# Calculated band gap, mean nearest-neighbour distance and maximum atomic spin moment for crystals that contain hydrogen

The table lists the band gap, mean nearest-neighbour distance and maximum atomic spin moment of 16 crystals that contain hydrogen, calculated with rev-vdW-DF2 in VASP.

| crystal | band gap (eV) | mean nearest-neighbour distance (Å) | max. spin moment of an atom (μB) |
|---|---|---|---|
| CuSiH12N2O6 (P-1) | 0.59 | 1.089 | 0.6 |
| CuSnH12N2O6 (P-1) | 0.70 | 1.106 | 0.6 |
| CuPbH12N2O6 (P-1) | 0.63 | 1.111 | 0.6 |
| NiH12N6O4 (C2/m) | 0.92 | 1.136 | 1.4 |
| NiH2O2 (P3m1) | 0.58 | 1.179 | 1.5 |
| NiH2O2 (P-3m1) | 0.92 | 1.198 | 1.6 |
| NiH2O2 (C2/m) | 0.86 | 1.198 | 1.6 |
| CoH2O2 (P-3m1) | 0.00 | 1.202 | 2.6 |
| FeH2O2 (C2/m) | 0.17 | 1.210 | 3.5 |
| MnH2O2 (C2/m) | 0.85 | 1.222 | 4.5 |
| MnH2O2 (P-3m1) | 0.53 | 1.223 | 4.5 |
| CuH4Cl2O2 (Pmna) | 0.57 | 1.348 | 0.6 |
| MnH4Cl2O2 (C2/m) | 1.53 | 1.380 | 4.5 |
| MnH4SCl2O (C2) | 1.55 | 1.534 | 4.4 |
| LiFeH4 (Cmmm) | 0.00 | 1.640 | 1.8 |
| NaFeH4 (Cmmm) | 0.00 | 1.701 | 1.8 |

Take NiH2O2 (P-3m1) (mean nearest-neighbour distance 1.198 Å, band gap 0.92 eV) and CoH2O2 (mean nearest-neighbour distance 1.202 Å, band gap 0.00 eV): nearly the same mean nearest-neighbour distance, but clearly different band gap. The mean nearest-neighbour distance and the band gap show no clear relation in this table.